## Net spin moment per atom and density of states near the Fermi level of crystals that contain nickel

Each row is one of 6 crystals that contain nickel, with its calculated net spin moment per atom and density of states near the Fermi level. The method was AM05, and the program was SIESTA. r2SCAN was used for the relaxation that preceded these calculations.

```
crystal,net moment per atom (μB),DOS within 0.2 eV of the Fermi level (states/eV per atom)
InNi3Cu3Sn (Pmm2),0.000,0.8
CoNi2Pt3Si3 (I-4m2),0.029,0.8
InNi3Au3Sn (Pmm2),0.069,0.9
InNi3Pd3Sn (Pmm2),0.183,1.2
CoNi2Ru3Si3 (I-4m2),0.201,1.2
Ni3Pt (Cu3Au type),0.565,1.7
```

No crystal in the table exceeds Ni3Pt in net spin moment per atom, at 0.565 μB. None falls below InNi3Cu3Sn, at 0.000 μB. Crystals with a larger net spin moment per atom tend to have a higher density of states near the Fermi level. Averaged over the 3 crystals that contain indium, the net spin moment per atom is 0.084 μB. Over all other crystals it is 0.265 μB.